# Crystals of space group P3m1: maximum zone-centre phonon frequency without LO shift, minimum optical phonon frequency and Drude plasma energy

We calculate the maximum zone-centre phonon frequency without LO shift, minimum optical phonon frequency and Drude plasma energy of 13 crystals of space group P3m1 with r2SCAN, using the unnamed code, and collect the results in the table below.

\begin{tabular}{lrrr}
\hline
crystal & max. phonon at Γ, no LO shift (cm⁻¹) & min. optical phonon at Γ (cm⁻¹) & Drude plasma energy (eV) \\
\hline
V2WCN2 & 729.4 & 183.9 & 1.84 \\
WMoN2 & 724.5 & 99.1 & 5.20 \\
TiWC & 677.3 & 179.5 & 1.56 \\
WMoSiB & 672.9 & 172.0 & 4.83 \\
Ta3MoC2 & 657.8 & 74.3 & 4.29 \\
HfMoC & 619.5 & 123.8 & 1.81 \\
HfTaC & 597.2 & 107.9 & 4.59 \\
TiTaSi & 379.9 & 106.6 & 4.16 \\
Al2CuPt & 375.0 & 80.2 & 6.54 \\
AgIrRuMo & 258.1 & 62.9 & 6.18 \\
InCuPd2 & 227.6 & 66.4 & 5.63 \\
Ag2RhIr & 220.9 & 53.3 & 5.83 \\
TiTaMo & 217.3 & 162.2 & 4.87 \\
\hline
\end{tabular}

Crystals with a higher minimum optical phonon frequency mostly have a lower Drude plasma energy. One departure is seen for WMoSiB, whose minimum optical phonon frequency of 172.0 cm⁻¹ is higher than the 106.6 cm⁻¹ of TiTaSi, while its Drude plasma energy of 4.83 eV is higher than the 4.16 eV of TiTaSi. At the top of the range for Drude plasma energy stands Al2CuPt with 6.54 eV. At the bottom stands TiWC with 1.56 eV.

These results say nothing about whether every crystal here can actually be made. Some exist only on paper.